Films that contain iron: maximum atomic spin moment and density of states near the Fermi level

The table covers 9 films that contain iron. Its columns give the maximum atomic spin moment and density of states near the Fermi level, computed with r2SCAN in the unnamed plane-wave code. The structures were relaxed beforehand with PBEsol.

| crystal | crystal structure | film | max. spin moment of an atom (μB) | DOS within 0.2 eV of the Fermi level (states/eV per atom) |
|---|---|---|---|---|
| FeNi(100) | C2/m | 4.1 Å | 3.08 | 0.88 |
| FeCo5(11-20) | P-6m2 | 6.1 Å | 3.07 | 0.76 |
| V2Mn5Fe3B10(100) | – | 7 Å, V at the surface | 2.91 | 0.39 |
| Fe3Ge2(11-20) | P-6m2 | 3.9 Å | 2.62 | 0.65 |
| MnFe2Co(110) | P4mm | 7.9 Å | 3.54 | 0.85 |
| FeGe(001) | P2_13 | 9.2 Å | 2.43 | 0.67 |
| Fe3Sn(0001) | P6_3/mmc | 8.5 Å | 2.81 | 0.81 |
| MnFe5(100) | P2/m | 7.2 Å | 2.97 | 0.76 |
| Fe2B(101) | I4/mcm | 8.0 Å | 2.68 | 0.43 |

Of all the crystals here, MnFe2Co(110) has the largest maximum atomic spin moment: 3.54 μB. At the other end sits FeGe(001), with 2.43 μB. Compare the density of states near the Fermi level with the maximum atomic spin moment. In most cases the crystal whose density of states near the Fermi level is higher also has the larger maximum atomic spin moment. FeGe(001) is an exception. Its density of states near the Fermi level is higher than that of V2Mn5Fe3B10(100) (0.67 states/eV per atom against 0.39 states/eV per atom). Yet its maximum atomic spin moment is smaller: 2.43 μB against 2.91 μB. 3 crystals in the table contain manganese. Their mean maximum atomic spin moment is 3.14 μB. The rest average 2.78 μB.